### The mean nearest-neighbour distance, effective electron mass and band gap of crystals of three elements from calculation

For 10 crystals of three elements, the table gives the mean nearest-neighbour distance, effective electron mass and band gap as calculated with LDA in SIESTA.

```
crystal          structure  mean nearest-neighbour distance (Å)  electron mass (mₑ)  band gap (eV)
CsNa2Sb            Heusler                                3.400                 0.2           0.61
NaBiS2                R-3m                                2.834                 0.2           1.40
Mg5Se2S3               R3m                                2.465                 0.2           2.70
CuAgBr2               P3m1                                2.446                 0.2           0.68
Ga3In2P5               R3m                                2.382                 0.1           0.88
BaZrO3    cubic perovskite                                2.248                 0.5           3.08
Sc4InN5               C2/m                                2.191                 0.4           0.63
Mg2CdO3               C2/m                                2.116                 0.3           2.09
Li7NbO6                 R3                                1.899                 2.4           3.75
HgSO4                F-43m                                1.589                 0.5           2.20
```

Crystals with a larger effective electron mass tend to have a smaller mean nearest-neighbour distance. One exception is CsNa2Sb, whose effective electron mass (0.2 mₑ) is larger than that of Ga3In2P5 (0.1 mₑ) while its mean nearest-neighbour distance (3.400 Å) is larger than that of Ga3In2P5 (2.382 Å). The mean effective electron mass is 0.9 mₑ for the 4 crystals that contain oxygen and 0.2 mₑ for the others.